**Table of density and mean nearest-neighbour distance for crystals that contain cadmium**

The table below lists the density and mean nearest-neighbour distance of 13 crystals that contain cadmium, all calculated with SevenNet-l3i5 in SevenNet.

| crystal | structure | density (g/cm³) | mean nearest-neighbour distance (Å) |
|---|---|---|---|
| MgCdF4 | Cmmm | 4.313 | 2.063 |
| Cd2Sb2O7 | Fd-3m | 6.771 | 2.071 |
| Zn2CdSnO4 | C2/m | 6.760 | 2.169 |
| CsCdH3 | cubic perovskite | 5.063 | 2.347 |
| Zn2Cd2SeS3 | P3m1 | 4.593 | 2.451 |
| Mn2CdS4 | spinel | 4.089 | 2.472 |
| ZnCd4SeS4 | Cm | 4.694 | 2.502 |
| Cd2Hg2SeS3 | Cm | 6.030 | 2.603 |
| CdCu2SiTe4 | I-42m | 5.636 | 2.616 |
| CdCu2SiTe4 | Ama2 | 5.635 | 2.618 |
| MgCdSe2 | P3m1 | 4.294 | 2.631 |
| Zn3CdTe4 | P3m1 | 5.429 | 2.710 |
| Cd4Te3Se | R3m | 5.443 | 2.802 |

Cd2Sb2O7 has the highest density in the table, at 6.771 g/cm³, and Mn2CdS4 has the lowest density, at 4.089 g/cm³. In this table, the density shows no clear dependence on the mean nearest-neighbour distance. CdCu2SiTe4 (Ama2) (2.618 Å) and MgCdSe2 (2.631 Å) match closely in mean nearest-neighbour distance. Their density, however, is 5.635 g/cm³ and 4.294 g/cm³, respectively.

The calculations do not establish that every crystal in this set can be made. Some exist only on paper.